# Calculated degree of spin polarisation near the Fermi level and density of states near the Fermi level of crystals of space group I4mm

The table below lists the degree of spin polarisation near the Fermi level and density of states near the Fermi level of 8 crystals of space group I4mm, all calculated with r2SCAN in VASP 6.6.1. Before these calculations, all structures were relaxed with PBEsol. These results say nothing about whether each of the crystals can be made, and several exist only on paper.

| crystal | degree of spin polarisation (%) | DOS within 0.2 eV of the Fermi level (states/eV per atom) |
|---|---|---|
| CoNi2Mo2 | 39.31 | 0.8 |
| Ti3W4 | 6.87 | 0.8 |
| Fe2CoNi2 | 60.03 | 0.7 |
| GdMn2AlAs | 29.35 | 0.6 |
| LuMn2AlAs | 26.85 | 0.5 |
| LuVHg | 41.30 | 0.4 |
| ZrHfVN3 | 37.15 | 0.3 |
| ZrHfCrN3 | 5.99 | 0.3 |

No evident connection between the degree of spin polarisation near the Fermi level and the density of states near the Fermi level emerges from these data. The degree of spin polarisation near the Fermi level is highest for Fe2CoNi2, at 60.03 %, and lowest for ZrHfCrN3, at 5.99 %.